Below are calculated elastic constant C11 and formation energy for 14 crystals that contain oxygen. The method throughout is MACE-MPA-0, and the code is MACE 0.3.16.

| crystal | C11 (GPa) | formation energy (eV/atom) |
|---|---|---|
| Ag3IO (Pm-3m) | 83.5 | -0.1708 |
| RbAg3O2 (P-3m1) | 30.5 | -0.4630 |
| Rb6PbO5 (I4mm) | 61.9 | -1.1694 |
| CuSnO3 (R32) | 211.1 | -1.2243 |
| SrCuO2 (P4/mmm) | 235.8 | -1.8537 |
| MgZnO2 (R3m) | 205.4 | -2.1623 |
| Ba2GeSnO6 (P4/mmm) | 234.5 | -2.2633 |
| SiGeO4 (P-42_1m) | 341.9 | -2.2737 |
| LaBiO3 (P-3m1) | 173.2 | -2.4797 |
| LaNbAlPbO6 (F-43m) | 291.3 | -2.6881 |
| LaGdCuO4 (I4mm) | 240.0 | -2.7868 |
| ZrTiNb2O8 (I-42m) | 346.9 | -2.8930 |
| ScNbO4 (I4_1/a) | 301.9 | -3.1328 |
| LaYSc2O6 (Fm-3m) | 341.0 | -3.3515 |

The elastic constant C11 and the formation energy mostly move in opposite directions here, with a few crystals out of step. Take SrCuO2 (elastic constant C11 235.8 GPa, formation energy -1.8537 eV/atom) and LaBiO3 (elastic constant C11 173.2 GPa, formation energy -2.4797 eV/atom). The first has the higher elastic constant C11, but its formation energy is higher, which goes against the trend. SiGeO4 and LaGdCuO4 likewise do not follow the tendency. Although SiGeO4 has the higher elastic constant C11 of the two (341.9 GPa versus 240.0 GPa), SiGeO4 has a higher formation energy, with -2.2737 eV/atom versus -2.7868 eV/atom for LaGdCuO4. The elastic constant C11 ranges from 30.5 GPa for RbAg3O2 up to 346.9 GPa for ZrTiNb2O8. If we take only the 3 crystals that contain niobium, the elastic constant C11 averages 313.4 GPa. Over the remaining crystals it averages 196.3 GPa.